**The band gaps of crystals that contain oxygen, as calculated**

The following table holds calculated values of the band gaps for 8 crystals that contain oxygen. The calculations were done with r2SCAN in VASP 6.6.1. All structures used here had first been relaxed with PBEsol. No calculation was needed for the mean atomic mass, since it follows from the formula.

| crystal | band gap (eV) | mean atomic mass (u) |
|---|---|---|
| BaSnO3 (R-3c) | 1.665 | 60.8 |
| Sr2HfNbO6 (P2_1/c) | 0.000 | 54.3 |
| Re2MoTeO12 (P4mm) | 0.000 | 49.2 |
| ZrCO4 (I4_1/amd) | 4.757 | 27.9 |
| BaCaTi2O6 (Imm2) | 2.693 | 36.9 |
| NaNO2 (Imm2) | 2.826 | 17.2 |
| ZrTi2O6 (C2) | 4.263 | 31.4 |
| NaLaTiNbO6 (F-43m) | 0.000 | 39.9 |

Where the mean atomic mass is higher, the band gap is mostly smaller. This does not hold for BaSnO3 and Re2MoTeO12. The mean atomic mass of BaSnO3 is higher (60.8 u against 49.2 u), but its band gap is larger, at 1.665 eV against 0.000 eV.